Crystals of space group C2/m that contain tin: volume per atom, formation energy, bulk modulus and minimum optical phonon frequency

The table lists the volume per atom, formation energy, bulk modulus and minimum optical phonon frequency of 19 crystals of space group C2/m that contain tin, all calculated with MACE-MPA-0 in MACE.

```
crystal,volume per atom (Å³),formation energy (eV/atom),bulk modulus (GPa),min. optical phonon at Γ (cm⁻¹)
Mg4HfSnO8,12.01,-2.79,137.4,95.21
CuAu2Sn3,22.36,-0.13,73.2,23.70
Cu3AuSn4,20.52,-0.06,71.3,45.98
Sn3Pb4Te7,34.29,-0.38,37.4,14.78
AuPd3Sn4,21.51,-0.44,86.4,52.07
Sr2ZrSnO6,14.04,-2.91,145.3,74.78
ZrHfSn2O8,12.87,-2.69,185.3,89.33
TiMo2SnS8,20.63,-0.67,45.4,-154.11
SiGeSn2,27.75,0.08,53.8,37.48
TiPt2SnS8,21.34,-0.54,42.4,-76.20
Ni3Sn2Sb2,18.68,-0.21,98.4,83.67
Ga4SnO8,12.03,-1.97,136.6,95.30
TiZn2SnO6,12.65,-2.08,123.4,-202.77
Sn4Te2SeS,29.46,-0.36,43.0,-30.22
VWSn2S8,21.95,-0.50,38.5,-92.84
TiPtSn2Se8,25.94,-0.51,28.1,-60.09
Ba2Sn3O8,16.77,-2.23,92.0,89.42
CuSnO3,13.38,-1.26,85.9,49.62
ZnTl2SnS4,24.22,-0.44,24.4,34.25
```

Crystals with a higher bulk modulus tend to have a higher minimum optical phonon frequency as well, though not in every case. TiZn2SnO6 breaks this: its bulk modulus is higher than that of ZnTl2SnS4, 123.4 GPa against 24.4 GPa, yet its minimum optical phonon frequency is lower, −202.77 cm⁻¹ against 34.25 cm⁻¹.

Negative values in the phonon column are how imaginary frequencies are listed. Any such value means the structure is unstable in this form.